### Formation energy, longitudinal speed of sound and Debye temperature computed for crystals of three elements

This table lists the formation energy, longitudinal speed of sound and Debye temperature of 10 crystals of three elements, calculated with PET-OMAD-S in UPET.

| crystal | structure | formation energy (eV/atom) | longitudinal speed of sound (km/s) | elastic Debye temperature (K) |
|---|---|---|---|---|
| Nb2VB6 | R-3m | −0.759 | 8.91 | 886 |
| Zr5CN4 | C2/m | −1.798 | 7.59 | 632 |
| Ta3VC4 | Pmmm | −0.620 | 6.42 | 549 |
| ZrW3N4 | Pm-3m | −0.413 | 6.13 | 440 |
| Al4RuMo | Cmmm | −0.372 | 6.19 | 429 |
| TiAlAu | half-Heusler | −0.454 | 5.19 | 354 |
| Zn4Te3S | Cc | −0.464 | 3.96 | 239 |
| TaNbBi2 | Imm2 | 0.364 | 3.70 | 218 |
| GaIn2Te3 | P-3m1 | −0.271 | 3.23 | 182 |
| InAgI2 | I4/mcm | −0.415 | 2.26 | 116 |

The formation energy ranges from −1.798 eV/atom for Zr5CN4 to 0.364 eV/atom for TaNbBi2. A higher formation energy goes, for most of the crystals, with a lower Debye temperature.

One case that departs from this is ZrW3N4, whose formation energy of −0.413 eV/atom exceeds the −0.464 eV/atom of Zn4Te3S, while its Debye temperature of 440 K is higher than the 239 K of Zn4Te3S. Although their formation energy is almost equal, −0.413 eV/atom for ZrW3N4 and −0.415 eV/atom for InAgI2, the Debye temperature differs markedly: 440 K against 116 K.